**Table of density, mean nearest-neighbour distance and formation energy for crystals that contain indium**

This table lists the density, mean nearest-neighbour distance and formation energy of 11 crystals that contain indium, which I calculated with PET-OMAD-S+D3(BJ) in UPET. Unlike the other columns, the mean atomic mass needs no calculation beyond the formula.

| crystal | mean atomic mass (u) | density (g/cm³) | mean nearest-neighbour distance (Å) | formation energy (eV/atom) |
|---|---|---|---|---|
| Al3InSb3As (R3m) | 79.50 | 4.751 | 2.557 | -0.0696 |
| GaInBN3 (Cm) | 39.56 | 6.439 | 1.733 | -0.4581 |
| Ga4InP5 (I-4m2) | 54.86 | 4.439 | 2.356 | -0.3191 |
| GaInAs2 (P3m1) | 83.60 | 5.625 | 2.478 | -0.1647 |
| Ga2In4Sb3As3 (C2) | 99.06 | 5.837 | 2.547 | -0.0789 |
| ScInN2 (P3m1) | 46.95 | 5.390 | 2.094 | -0.9482 |
| Y2Sc3InN6 (C2/m) | 42.63 | 5.837 | 2.239 | -1.7339 |
| Al5InP6 (Cm) | 36.30 | 2.918 | 2.356 | -0.4489 |
| InAuTe2 (I-42d) | 141.75 | 7.431 | 2.715 | -0.0370 |
| Al4In3As4P3 (R3m) | 60.36 | 4.305 | 2.457 | -0.2635 |
| AlGaIn2N4 (R3m) | 47.80 | 6.141 | 1.963 | -0.4968 |

As a rule, the mean nearest-neighbour distance is larger where the formation energy is higher, though not in every case. Compare GaInBN3 with Y2Sc3InN6. With -0.4581 eV/atom against -1.7339 eV/atom, GaInBN3 has a higher formation energy, yet its mean nearest-neighbour distance of 1.733 Å is smaller than the 2.239 Å of Y2Sc3InN6. The mean nearest-neighbour distance ranges from 1.733 Å for GaInBN3 up to 2.715 Å for InAuTe2. Calculations of this kind do not show whether all of these crystals can be made, and some of them exist only on paper.